The 12 crystals of space group P6_3/mmc in this table are compared by density, formation energy and mean nearest-neighbour distance. The calculations used PBEsol and were run in VASP 6.6.1. The mean atomic mass follows from the formula of each crystal and therefore does not depend on the calculations.

| crystal | density (g/cm³) | formation energy (eV/atom) | mean nearest-neighbour distance (Å) | mean atomic mass (u) |
|---|---|---|---|---|
| NaBC | 2.7 | -0.0321 | 1.959 | 15 |
| Ti3AlN2 | 4.7 | -1.5231 | 2.186 | 33 |
| MgAgBO3 | 5.1 | -1.9527 | 1.698 | 32 |
| HgP2 | 6.7 | 0.0321 | 2.573 | 88 |
| GdScIn | 7.0 | -0.3835 | 3.078 | 106 |
| Nb2Al | 7.0 | -0.1848 | 2.687 | 71 |
| GaInO2 | 7.1 | -1.5323 | 2.068 | 54 |
| CaHgAs | 7.4 | -0.5746 | 2.935 | 105 |
| AgSnB | 7.5 | 0.7766 | 2.491 | 79 |
| TiMo3N4 | 8.4 | -0.9246 | 2.144 | 49 |
| Fe2Pd | 9.3 | 0.1873 | 2.462 | 73 |
| Nb2Co3Ru | 9.9 | -0.2045 | 2.480 | 77 |

In most of the table, where the mean atomic mass is higher, the mean nearest-neighbour distance is larger as well. GaInO2 and Ti3AlN2 run against this tendency. Although the mean atomic mass of GaInO2 is higher, 54 u as against 33 u, its mean nearest-neighbour distance (2.068 Å) is smaller than that of Ti3AlN2 (2.186 Å). The mean nearest-neighbour distance is largest for GdScIn (3.078 Å) and smallest for MgAgBO3 (1.698 Å).